### Calculated mean nearest-neighbour distance and surface energy for films with (010) faces

The table gives calculated values of the mean nearest-neighbour distance and surface energy for 16 films with (010) faces. The calculations were done in UPET with PET-OMat-S.

```
crystal           crystal structure    film  mean nearest-neighbour distance (Å)  surface energy (J/m²)
Ag2SiTe3(010)                Cmc2_1  11.4 Å                                 2.60                   0.15
GaAlSb2(010)                     Cm   5.6 Å                                 2.85                   0.17
Rb4PdPtC4(010)                 C2/m   8.0 Å                                 2.12                   0.29
Ga3In2SbAs4(010)                 Cm   8.4 Å                                 2.53                   0.45
Ca2AuN(010)                    Cmcm   7.3 Å                                 2.52                   0.53
GaAlP2(010)                  Pmc2_1  13.3 Å                                 2.35                   0.80
TiSi(010)                      Cmmm   6.3 Å                                 2.64                   1.02
Zr3Hf2N5(010)                  Immm   9.1 Å                                 2.20                   1.15
CoPdAs(010)                    Pnma   7.4 Å                                 2.38                   1.30
PdPtSi(010)                    Amm2  14.9 Å                                 2.42                   1.67
TiNbAl6(010)                   C2/m   9.5 Å                                 2.70                   1.81
Mn2CoNiP2(010)               P2_1/m   6.8 Å                                 2.25                   1.89
Y2Sc3AlN6(010)                 C2/m   4.9 Å                                 2.14                   2.36
CoNiB(010)                     Ima2   5.0 Å                                 1.97                   2.81
TaWMo(010)                     Fmm2   6.9 Å                                 2.73                   2.83
NbW3(010)                      Cmmm   6.8 Å                                 2.72                   3.00
```

The surface energy and the mean nearest-neighbour distance do not seem to be related in any clear way for these crystals. The 3 crystals that contain gallium have a mean surface energy of 0.47 J/m², while the others have a mean surface energy of 1.60 J/m².